**Crystals of space group I-42d: Poisson's ratio, lattice parameter c, elastic constant C44 and bulk modulus**

For 6 crystals of space group I-42d, Poisson's ratio, lattice parameter c, elastic constant C44 and bulk modulus were calculated with Stillinger-Weber, using LAMMPS 22 Jul 2025. The results are tabulated below.

| crystal | Poisson's ratio | c (Å) | C44 (GPa) | bulk modulus (GPa) |
|---|---|---|---|---|
| ZnCdTe2 | 0.314 | 12.590 | 25.1 | 48 |
| Cd2TeS | 0.270 | 12.170 | 29.9 | 49 |
| ZnCdSe2 | 0.285 | 11.751 | 36.9 | 60 |
| Zn2TeSe | 0.313 | 11.732 | 38.6 | 75 |
| CdZnS2 | 0.295 | 11.366 | 38.7 | 72 |
| Cd2SeS | 0.240 | 11.868 | 40.8 | 57 |

At the top of the bulk modulus range is Zn2TeSe with 75 GPa. At the bottom is ZnCdTe2 with 48 GPa. Crystals with a larger lattice parameter c mostly have a lower bulk modulus. Zn2TeSe and CdZnS2 go against this tendency. Zn2TeSe has the larger lattice parameter c (11.732 Å against 11.366 Å), yet its bulk modulus is higher: 75 GPa against 72 GPa. ZnCdSe2 (11.751 Å) and Zn2TeSe (11.732 Å) are close in lattice parameter c, yet their bulk modulus is 60 GPa and 75 GPa.